The table lists the bulk modulus, shortest interatomic distance and density of 8 crystals that contain titanium, calculated at the PBEsol level with the unnamed plane-wave code.

```
crystal         structure  bulk modulus (GPa)  shortest distance (Å)  density (g/cm³)
TiOs            CsCl type                 267                   2.65             13.8
PbTiO3   cubic perovskite                 190                   1.96              8.4
Ti3InN              Pm-3m                 168                   2.08              6.3
Ti2GeC           P6_3/mmc                 168                   2.10              5.8
Ti4AlN3          P6_3/mmc                 211                   2.05              4.9
Ti3Al            P6_3/mmc                 122                   2.79              4.4
TiSi2                Fddd                 152                   2.52              4.2
TiAl3              I4/mmm                 111                   2.70              3.4
```

Among the crystals considered, TiOs has the highest density (13.8 g/cm³), while TiAl3 has the lowest (3.4 g/cm³). With some exceptions, the crystals with a higher density also show a higher bulk modulus. One departure from the trend concerns Ti3InN and Ti4AlN3: the density of Ti3InN is higher (6.3 g/cm³ versus 4.9 g/cm³), yet its bulk modulus (168 GPa) is lower than that of Ti4AlN3 (211 GPa). The mean density is 4.2 g/cm³ for the 3 crystals that contain aluminium and 7.7 g/cm³ for all others.